Calculated entropy at 298 K and elastic constant C13 for crystals that contain sulfur

Calculated quantities: entropy at 298 K and elastic constant C13. Set: 9 crystals that contain sulfur. Method: PET-OMAD-S. Program: UPET 0.3.1. The mean atomic mass is not a calculated result. It follows directly from the chemical formula.

| crystal | mean atomic mass (u) | entropy at 298 K (J/(K·mol of atoms)) | C13 (GPa) |
|---|---|---|---|
| Al2CdS4 (I-4) | 42.09 | 27 | 33 |
| Li2ZnSnS4 (I-42m) | 40.78 | 27 | 33 |
| SrWS4 (I4_1/a) | 66.62 | 36 | 28 |
| Cd2SeS (P3m1) | 83.96 | 40 | 40 |
| TiS (NiAs type) | 39.96 | 22 | 104 |
| CdSO4 (I-4) | 34.74 | 24 | 14 |
| CdS (P6_3mc) | 72.23 | 37 | 44 |
| ZrS (WC type) | 61.64 | 24 | 96 |
| PdS (P4_2/mmc) | 69.24 | 28 | 113 |

Entropy at 298 K ranges from 22 J/(K·mol of atoms) for TiS to 40 J/(K·mol of atoms) for Cd2SeS. In general, where the entropy at 298 K is higher, the mean atomic mass is higher too. The tendency does not hold for Li2ZnSnS4 compared with ZrS. Although the entropy at 298 K of Li2ZnSnS4 is higher (27 J/(K·mol of atoms) against 24 J/(K·mol of atoms)), its mean atomic mass, 40.78 u, is lower than the 61.64 u of ZrS.